Computed lattice parameter b and formation energy for crystals of space group Immm that contain oxygen

For 6 crystals of space group Immm that contain oxygen, the table lists lattice parameter b and formation energy. These are calculated values, obtained with AM05 in SIESTA. The mean atomic mass isn't a calculated result, of course: it follows directly from the formula.

| crystal | b (Å) | formation energy (eV/atom) | mean atomic mass (u) |
|---|---|---|---|
| K2PbO2 | 5.33 | -1.05 | 63.48 |
| K2SnO2 | 5.32 | -1.13 | 45.78 |
| K2ZnO2 | 5.26 | -1.21 | 35.11 |
| VSn3O8 | 6.69 | -1.80 | 44.59 |
| V3SnO8 | 6.45 | -2.23 | 33.29 |
| Y2TaNbO8 | 6.89 | -3.20 | 48.30 |

Y2TaNbO8 has the largest lattice parameter b in the table, at 6.89 Å, and K2ZnO2 the smallest, at 5.26 Å. Broadly, the larger the lattice parameter b, the lower the formation energy, though the rule is not strict.

K2PbO2 has a larger lattice parameter b than K2ZnO2 (5.33 Å against 5.26 Å), but its formation energy, -1.05 eV/atom, is higher than that of K2ZnO2, -1.21 eV/atom. If you take the 3 crystals that contain potassium, their mean lattice parameter b comes to 5.30 Å, against 6.68 Å for the remainder.